The values in the table are computed ones: the minimum direct gaps of 7 crystals of space group P3m1 that contain oxygen, from r2SCAN+rVV10 runs in VASP 6.6.1. The crystal structures were relaxed beforehand with PBE, a different method from the one used for these values. The mean atomic mass in the table is not a result of the calculations but follows directly from the formula.

| crystal | mean atomic mass (u) | minimum direct gap (eV) |
|---|---|---|
| MgZnO2 | 30.4 | 2.153 |
| MgZn2CdO4 | 41.4 | 0.858 |
| Zn5CdO6 | 44.6 | 0.516 |
| ZrHfTiO6 | 46.0 | 2.308 |
| ZrHfSnO6 | 53.8 | 3.496 |
| La5YO9 | 61.8 | 4.236 |
| La5LuO9 | 67.6 | 4.194 |

La5YO9 has the largest minimum direct gap in the table, at 4.236 eV, and Zn5CdO6 has the smallest minimum direct gap, at 0.516 eV. Most crystals with a larger minimum direct gap also show a higher mean atomic mass, but this holds as a tendency rather than a rule.

An example that breaks the trend is MgZnO2, which has a larger minimum direct gap than Zn5CdO6 (2.153 eV and 0.516 eV) but a mean atomic mass that is lower (30.4 u and 44.6 u). Averaged over the 3 crystals that contain zinc, the minimum direct gap is 1.176 eV. For the remaining crystals the average is 3.558 eV.